# Results for crystals that contain tin: band gap, effective electron mass and effective hole mass

The table lists the band gap, effective electron mass and effective hole mass of 8 crystals that contain tin, calculated with LAK in VASP. Before these calculations, all structures had been relaxed with r2SCAN+D3(BJ). Unlike the other columns, the mean atomic mass follows directly from the formula.

\begin{tabular}{lrrrrr}
\hline
crystal & structure & band gap (eV) & mean atomic mass (u) & electron mass (mₑ) & hole mass (mₑ) \\
\hline
SnSeS & P6\_3mc & 1.334 & 76.6 & 0.37 & 0.91 \\
ZrHfSnS6 & P3m1 & 1.466 & 64.5 & 0.66 & 0.89 \\
MgCd2SnO4 & Amm2 & 0.891 & 54.0 & 0.38 & 0.67 \\
Sn3Se4S2 & P3m1 & 1.212 & 81.8 & 0.40 & 0.66 \\
ZnSn3O4 & Pmm2 & 0.569 & 60.7 & 0.46 & 0.51 \\
Sn2Se3S & P2\_1/m & 1.266 & 84.4 & 0.37 & 0.47 \\
ZrSn3Se8 & P-3m1 & 0.679 & 89.9 & 0.46 & 0.42 \\
ZrHfSnSe6 & P3m1 & 0.889 & 95.8 & 0.49 & 0.33 \\
\hline
\end{tabular}

In most pairs, the crystal with the larger effective hole mass has the lower mean atomic mass. SnSeS and MgCd2SnO4 run against this tendency: SnSeS has the larger effective hole mass (0.91 mₑ against 0.67 mₑ), yet its mean atomic mass is higher, 76.6 u against 54.0 u.